# Computed values for point defects in crystals that contain carbon: density of states near the Fermi level and maximum shift of a host atom

The table below lists the calculated density of states near the Fermi level and maximum shift of a host atom of 13 point defects in crystals that contain carbon, obtained with PBEsol in VASP.

```
crystal      crystal structure                                              defect  DOS within 0.4 eV of the Fermi level (states/eV per atom)  max. shift of a host atom (Å)
TaNbC                     P3m1                 Ta-on-Nb antisite, cell of 27 atoms                                                      0.359                          0.007
Hf5CN4                    I4/m                   C-on-N antisite, cell of 30 atoms                                                      0.249                          0.024
Ta6C2N                    P312           C vacancy (site 1 of 2), cell of 26 atoms                                                      0.426                          0.026
HfTaC2                    R-3m                        Ta vacancy, cell of 31 atoms                                                      0.230                          0.064
Zr2CN                     R-3m                         N vacancy, cell of 27 atoms                                                      0.244                          0.073
HfTi2CN2                  P3m1  Ti vacancy (next to 3 C and 3 N), cell of 23 atoms                                                      0.251                          0.107
Hf5C4N                    R-3m                    O interstitial, cell of 31 atoms                                                      0.173                          0.227
Hf2Ti2CN3                  R3m                    N interstitial, cell of 33 atoms                                                      0.313                          0.232
Al3InC3                  P-6m2                   Al interstitial, cell of 29 atoms                                                      0.146                          0.240
Si3C                     P-4m2   C-on-Si antisite (next to 4 Si), cell of 32 atoms                                                      0.125                          0.317
TaMo2Si2C5                P3m1           C vacancy (site 4 of 5), cell of 39 atoms                                                      0.519                          0.385
Si4Ge3Sn2C3               Pmm2                    C interstitial, cell of 25 atoms                                                      0.070                          1.378
Nb2C                      Pnma                   Nb interstitial, cell of 25 atoms                                                      0.479                          2.468
```

For these crystals, the maximum shift of a host atom and the density of states near the Fermi level appear to vary independently of each other. Of all entries, the Nb interstitial in Nb2C shows the largest maximum shift of a host atom, 2.468 Å, and the Ta-on-Nb antisite in TaNbC the smallest, 0.007 Å.